## Table of Fermi velocity and density of states near the Fermi level for crystals of two elements

For 18 crystals of two elements, we calculated the Fermi velocity and density of states near the Fermi level with vdW-DF2 in SIESTA, and the results are gathered in the table below. The crystal structures were not relaxed with the same method. That step had already been done with PBE. The mean atomic mass follows from the formula and does not depend on the calculations.

| crystal | structure | mean Fermi velocity (×10⁵ m/s) | DOS within 0.2 eV of the Fermi level (states/eV per atom) | mean atomic mass (u) |
|---|---|---|---|---|
| PdPt | P-3m1 | 2.7 | 2.034 | 150.8 |
| CoIr | R-3m | 4.0 | 1.399 | 125.6 |
| FePt | P4/mmm | 5.2 | 0.651 | 125.5 |
| LaY | P3m1 | 2.3 | 1.539 | 113.9 |
| NaTl | CsCl type | 9.3 | 0.546 | 113.7 |
| CoAg | R-3m | 3.6 | 0.962 | 83.4 |
| CoPd | P-3m1 | 3.7 | 0.855 | 82.7 |
| CoPd | R-3m | 3.5 | 1.132 | 82.7 |
| FeMo2 | Fmmm | 5.3 | 0.709 | 82.6 |
| NiPd | P-3m1 | 1.9 | 1.928 | 82.6 |
| CoRh | R-3m | 3.6 | 1.482 | 80.9 |
| CoRu | R-3m | 4.1 | 1.385 | 80.0 |
| FeRu | Cmmm | 3.7 | 1.267 | 78.5 |
| FeRu | CsCl type | 3.5 | 1.511 | 78.5 |
| FeRu | R-3m | 4.1 | 1.161 | 78.5 |
| ZnNi | P4/mmm | 7.6 | 0.300 | 62.0 |
| FeNi | P4/mmm | 4.9 | 0.602 | 57.3 |
| TiCo | CsCl type | 3.4 | 0.927 | 53.4 |

Among these crystals, NaTl has the highest Fermi velocity, at 9.3 ×10⁵ m/s, and NiPd the lowest Fermi velocity, at 1.9 ×10⁵ m/s. There is a general tendency for the Fermi velocity to be lower in crystals whose density of states near the Fermi level is higher. An exception appears with CoIr and TiCo. The Fermi velocity of CoIr is higher (4.0 ×10⁵ m/s, against 3.4 ×10⁵ m/s for TiCo), even though CoIr has the higher density of states near the Fermi level (1.399 states/eV per atom, against 0.927 states/eV per atom). For the 4 crystals that contain palladium, the mean Fermi velocity comes to 3.0 ×10⁵ m/s. The remaining crystals average 4.6 ×10⁵ m/s.